## Calculated band gap, density and mean nearest-neighbour distance for crystals of space group C2

This file covers 9 crystals of space group C2. Their band gap, density and mean nearest-neighbour distance are results of calculations with PBEsol in the unnamed code, not measured values. The data set includes crystals that exist only on paper. Whether each of them can be made is not something these calculations reveal.

```
crystal      band gap (eV)  density (g/cm³)  mean nearest-neighbour distance (Å)
Cu4AgSn                0.0            9.569                                 2.60
AgAuSn6Bi2             0.0            9.169                                 2.89
In9Pb                  0.0            7.876                                 3.15
Ga2Ag2TeSe3            0.2            5.836                                 2.50
In2Cu2Se3S             0.0            5.601                                 2.37
Zn2Cd4Te3S3            0.6            5.420                                 2.51
Zn2Si2As3P             1.0            4.460                                 2.32
HfSiO4                 4.6            3.745                                 1.75
CaMn2Si4O12            0.4            3.557                                 1.69
```

In9Pb shows the largest mean nearest-neighbour distance in the set, 3.15 Å, while CaMn2Si4O12 shows the smallest, 1.69 Å. Crystals with a larger mean nearest-neighbour distance tend to have a higher density as well, although the relation is not strict. One case that departs from this is In9Pb, whose mean nearest-neighbour distance of 3.15 Å exceeds the 2.60 Å of Cu4AgSn, while its density of 7.876 g/cm³ is lower than the 9.569 g/cm³ of Cu4AgSn.